Collected below are the densities of states near the Fermi level of 10 crystals of space group Cm, obtained from PBEsol calculations carried out with CP2K 2026.2. Geometries were taken from an earlier relaxation with r2SCAN. The mean atomic mass is not a calculated result. It follows directly from the chemical formula.

```
crystal     DOS within 0.2 eV of the Fermi level (states/eV per atom)  mean atomic mass (u)
TaWMo3                                                           0.47                130.53
PtW2Si3                                                          0.46                107.84
TaW2Si3                                                          0.47                105.48
Ta2W3N5                                                          0.42                 98.35
TaNbN                                                            0.37                 95.95
TiTa3Nb2C3                                                       0.44                 90.28
TiW2Si3                                                          0.38                 83.30
NbWAs2P2                                                         0.46                 81.42
W2MoSi5Ge                                                        0.10                 75.19
TiSi3C4                                                          0.22                 22.52
```

A mean density of states near the Fermi level of 0.43 states/eV per atom holds for the 5 crystals that contain tantalum, and one of 0.32 states/eV per atom for all other entries. The table shows a general tendency for the mean atomic mass to rise with the density of states near the Fermi level, even if individual crystals depart from it. A comparison of NbWAs2P2 with TaNbN runs the other way. With 0.46 states/eV per atom against 0.37 states/eV per atom, the density of states near the Fermi level of NbWAs2P2 is higher, while its mean atomic mass, 81.42 u against 95.95 u, is lower.